Record of mean nearest-neighbour distance and minimum optical phonon frequency for crystals of four elements

For 9 crystals of four elements, the mean nearest-neighbour distance and minimum optical phonon frequency were calculated with PBEsol using SIESTA 5.4.2. The results are tabulated below. The mean atomic mass was added from the formula and did not come from the calculations.

```
crystal            mean nearest-neighbour distance (Å)  min. optical phonon at Γ (cm⁻¹)  mean atomic mass (u)
CsRbCuBr4 (I-4m2)                               2.7339                           -42.98                  85.9
GaIn3AsN3 (P3m1)                                2.2048                            23.31                  66.4
CaMoPb2O6 (Fm-3m)                               2.1418                          -191.57                  64.6
ZnIn4CdO8 (F-43m)                               2.1356                            74.78                  54.6
Ba2ZrTiO6 (Fm-3m)                               2.1729                           120.55                  51.0
Y2ScInN4 (I4/mmm)                               2.3124                           113.12                  49.2
Li2TaSbO6 (R3)                                  1.9711                           178.05                  41.3
Al2GaInN4 (P-42m)                               1.9498                           150.43                  36.8
Sc2AlGaO6 (R3)                                  1.9426                           194.77                  28.3
```

Sc2AlGaO6 came out with the highest minimum optical phonon frequency (194.77 cm⁻¹), while CaMoPb2O6 had the lowest minimum optical phonon frequency (-191.57 cm⁻¹). In most cases, a crystal with a higher mean atomic mass showed a lower minimum optical phonon frequency. Against this tendency, the minimum optical phonon frequency of CsRbCuBr4 (-42.98 cm⁻¹) was higher than that of CaMoPb2O6 (-191.57 cm⁻¹), even though CsRbCuBr4 had the higher mean atomic mass (85.9 u against 64.6 u).

In the phonon table, a minus sign marked an imaginary frequency. A structure with such a frequency was not stable in this form.